For 13 point defects in crystals that contain nickel, the substitution energy and distance to the site's neighbours were calculated with r2SCAN+rVV10 using the unnamed code. The values are given below.

\begin{tabular}{lrrrr}
\hline
crystal & crystal structure & defect & substitution energy (eV) & mean distance to neighbours (Å) \\
\hline
NiSi & P2\_13 & Al-doped, cell of 32 atoms & -1.056 & 2.4487 \\
ThNi2B2C & I4/mmm & Co-doped, cell of 30 atoms & 0.269 & 2.0612 \\
TiNiO3 & R-3 & Al-doped, cell of 40 atoms & -3.652 & 1.9366 \\
Al3NiCuPt & R3m & Au-doped, cell of 24 atoms & -0.089 & 2.7813 \\
Al4Ni3Rh & P4/mmm & Mn-doped, cell of 32 atoms & 1.131 & 2.4560 \\
ZrNi2Si2 & I4/mmm & Cu-doped, cell of 25 atoms & 0.714 & 2.2972 \\
Ni2Si3 & P6\_3/mmc & Co-doped, cell of 30 atoms & 0.133 & 2.3168 \\
NiCuPd4Sn2 & Pmmm & Zn-doped, cell of 32 atoms & 0.177 & 2.7467 \\
AlNi & CsCl type & Sc-doped, cell of 32 atoms & 2.415 & 2.6688 \\
NiSi2 & fluorite & Mo-doped, cell of 48 atoms & 1.472 & 2.4303 \\
MgTiNi2Sb2 & I-42d & Cu-doped, cell of 24 atoms & 1.371 & 2.6170 \\
HfNi2Si2 & I4/mmm & Ga-doped, cell of 25 atoms & 0.937 & 2.3207 \\
NiCu & P4/mmm & Zn-doped, cell of 32 atoms & -0.667 & 2.4891 \\
\hline
\end{tabular}

In terms of distance to the site's neighbours, Au-doped Al3NiCuPt comes out on top with 2.7813 Å, and Al-doped TiNiO3 at the bottom with 1.9366 Å. No clear relation between substitution energy and distance to the site's neighbours is seen in this table. Of the crystals listed, 3 contain copper. Their mean distance to the site's neighbours is 2.6724 Å, against 2.3553 Å for the remainder.

The defects are neutral, and their energies refer to atoms exchanged with the pure elements.